**Table of outward shift of the neighbours, density of states near the Fermi level and defect formation energy for point defects in crystals that contain copper**

Here I collect 7 point defects in crystals that contain copper and give their outward shift of the neighbours, density of states near the Fermi level and defect formation energy, each calculated with PBE using VASP.

```
crystal    crystal structure                                                      defect  mean outward shift of neighbours (Å)  DOS within 0.4 eV of the Fermi level (states/eV per atom)  defect formation energy (eV)
Al4CuIr                 I422                         Ir-on-Cu antisite, cell of 24 atoms                                 0.000                                                        0.4                          -0.9
AlCuRu                  Fmmm                                Cu vacancy, cell of 23 atoms                                -0.083                                                        0.7                           0.6
CuAgAs2S2             Pmn2_1  Cu-on-S antisite (next to 3 Ag and 1 As), cell of 24 atoms                                -0.104                                                        0.2                           2.0
Al4CuRu               P4/mmm                         Cu-on-Al antisite, cell of 24 atoms                                -0.084                                                        0.4                           0.5
CuW                   P4/mmm                                Cu vacancy, cell of 31 atoms                                -0.035                                                        0.7                           2.0
ScCu               CsCl type                         Sc-on-Cu antisite, cell of 32 atoms                                 0.128                                                        0.9                           2.3
Hf2Al3Cu                R-3m                         Al-on-Cu antisite, cell of 24 atoms                                 0.077                                                        0.6                          -0.3
```

On the whole, the density of states near the Fermi level is higher where the outward shift of the neighbours is larger, though not in every case. Compare the Ir-on-Cu antisite in Al4CuIr with the Cu vacancy in AlCuRu. Although the Ir-on-Cu antisite in Al4CuIr has the larger outward shift of the neighbours, 0.000 Å against -0.083 Å, its density of states near the Fermi level of 0.4 states/eV per atom is lower than that of the Cu vacancy in AlCuRu, 0.7 states/eV per atom. The largest outward shift of the neighbours in the table belongs to the Sc-on-Cu antisite in ScCu, at 0.128 Å, and the smallest to the Cu-on-S antisite in CuAgAs2S2, at -0.104 Å.

For these neutral defects, the energies refer to atoms exchanged with the pure elements.